The following table contains calculated values of band gap and net spin moment per atom for 11 crystals that contain oxygen. The calculations were carried out in VASP 6.6.1 with TASK. A different method, PBEsol, had been used to relax the crystal structures before these calculations were made. The column of mean atomic mass was not produced by the calculations. It is simply worked out from the formula.

```
crystal,mean atomic mass (u),band gap (eV),net moment per atom (μB)
GdGaO3 (R3c),55.0,5.6,1.4
Gd2O3 (R-3c),72.5,5.6,2.8
Gd2O3 (P-3m1),72.5,5.0,2.8
GdInO3 (P3m1),64.0,3.0,1.4
GdInO3 (P-3m1),64.0,2.6,1.4
GdBi2ClO4 (P4/mmm),84.3,2.2,0.9
NiO (R-3m),37.3,2.2,0.0
GdSiO (R-3m),67.1,0.9,0.0
SmCuO3 (cubic perovskite),52.4,0.0,1.0
Cd5CuO6 (P31m),60.1,0.0,0.1
Cd5NiO6 (P31m),59.7,0.0,0.2
```

A larger band gap mostly goes with a larger net spin moment per atom in this table, but not in every case. An exception to this tendency is formed by NiO and SmCuO3. The band gap of NiO is larger (2.2 eV against 0.0 eV), yet its net spin moment per atom (0.0 μB) is smaller than that of SmCuO3 (1.0 μB). The 7 crystals that contain gadolinium have a mean band gap of 3.6 eV. For the others, a mean of 0.6 eV is found.